**Calculated values for crystals of two elements: Young's modulus, density and mean nearest-neighbour distance**

Collected below are the Young's modulus, density and mean nearest-neighbour distance of 10 crystals of two elements, obtained from SOGGA calculations carried out with VASP 6.6.1.

```
crystal  structure  Young's modulus (GPa)  density (g/cm³)  mean nearest-neighbour distance (Å)
PtPb2     fluorite                     48             13.6                               2.8897
HgS       wurtzite                     43              7.7                               2.5353
InP      rock salt                    103              6.0                               2.7153
HfSe     NiAs type                    239             11.6                               2.6923
MnSe     NiAs type                     82              6.6                               2.5683
InAs     rock salt                     77              7.1                               2.8122
HgSe      wurtzite                     38              8.1                               2.6472
NiSe     NiAs type                     93              7.9                               2.4532
ZrSe     NiAs type                    212              7.4                               2.7165
Nb3W         Fm-3m                    148             11.4                               2.7944
```

The Young's modulus ranges from 38 GPa for HgSe to 239 GPa for HfSe. Across these crystals, mean nearest-neighbour distance and Young's modulus appear to vary independently of one another.